# Maximum gap near the Fermi level and maximum shift of a host atom of lithium interstitials

Here are maximum gap near the Fermi level and maximum shift of a host atom for 9 lithium interstitials. Every value was calculated with PBE, using Quantum ESPRESSO.

```
crystal    crystal structure                                                                     defect  max. gap near the Fermi level (eV)  max. shift of a host atom (Å)
B4P3N                   Pmm2                                          Li interstitial, cell of 33 atoms                               0.752                          0.107
MgZnO2                   R3m  Li interstitial, +3% biaxial strain in the (0001) plane, cell of 29 atoms                               1.580                          0.178
ZrHfGe2O8                I-4                                          Li interstitial, cell of 25 atoms                               3.900                          0.183
YSc2N3                  C2/m                                          Li interstitial, cell of 25 atoms                               0.250                          0.206
MgPbTeSe                 R3m                                          Li interstitial, cell of 29 atoms                               0.528                          0.233
AlInCu2O4               R-3m                                          Li interstitial, cell of 33 atoms                               0.314                          0.279
Li5VP2O9              I4/mcm                                          Li interstitial, cell of 35 atoms                               2.967                          0.302
Si3GeO8                   C2                                          Li interstitial, cell of 25 atoms                               3.026                          0.317
Bi2SeO2               I4/mmm                                          Li interstitial, cell of 26 atoms                               0.563                          0.812
```

The Li interstitial in Bi2SeO2 has the largest maximum shift of a host atom here (0.812 Å), and the Li interstitial in B4P3N the smallest (0.107 Å). No clear trend links maximum shift of a host atom to maximum gap near the Fermi level in this set.